# Calculated work function and density of states near the Fermi level of films with (001) faces

I used Quantum ESPRESSO 7.5 with PBE to calculate the work function and density of states near the Fermi level of 11 films with (001) faces. The table collects the results.

```
crystal       crystal structure                     film  work function (eV)  DOS within 0.2 eV of the Fermi level (states/eV per atom)
CuS2(001)                  Pa-3                    8.7 Å               5.174                                                       0.61
Au(001)                       –  10 Å, Au at the surface               5.076                                                       0.31
ScAu2(001)                    –  13 Å, Au at the surface               4.762                                                       0.66
InAs(001)                     –  14 Å, As at the surface               4.575                                                       0.64
Fe2MoB4(001)               Immm                    6.3 Å               4.495                                                       0.54
TiC(001)                      –   9 Å, Ti at the surface               4.446                                                       0.17
ScAg2(001)                    –  14 Å, Ag at the surface               4.425                                                       0.72
Cu2Ag3(001)                   –  10 Å, Cu at the surface               4.317                                                       0.28
Ti(001)                       –  12 Å, Ti at the surface               4.043                                                       2.12
NbC(001)              rock salt                   17.9 Å               3.674                                                       0.40
TaNb2C3(001)             I4/mmm                   20.2 Å               3.614                                                       0.33
```

The work function of CuS2(001), 5.174 eV, is the largest in the table, and that of TaNb2C3(001), 3.614 eV, is the smallest. There is no clear tendency linking the density of states near the Fermi level with the work function among these crystals. I split the table into the 3 crystals that contain carbon and the others. The mean work function is 3.911 eV for the first group and 4.608 eV for the second.